All values of volume per atom and formation energy in the table refer to 13 crystals of space group C2/m and were computed with the unnamed plane-wave code at the PBE level.

```
crystal        volume per atom (Å³)  formation energy (eV/atom)
Cs4NbBiBr4Cl8                 38.98                      -1.562
CsLuAg8Sb4                    24.12                      -0.109
Cd4Pd3                        21.12                      -0.221
CaLi4LaGe4                    20.45                      -0.541
Zn2Cd2SiGeS8                  20.38                      -0.447
BaSrPd4P4                     18.58                      -0.803
Ti3Al8                        16.08                      -0.349
Al5Ni4Cu                      13.24                      -0.534
Hf2TiNbO8                     12.17                      -3.065
VO2                           11.42                      -2.371
FeNi5O6                        9.57                      -0.553
Cu2H                           8.86                       0.129
CoNi2B3                        7.99                      -0.290
```

No systematic connection between the formation energy and the volume per atom is apparent in these data. For the 3 crystals that contain nickel, the mean volume per atom amounts to 10.27 Å³, whereas the other crystals have a mean of 19.22 Å³.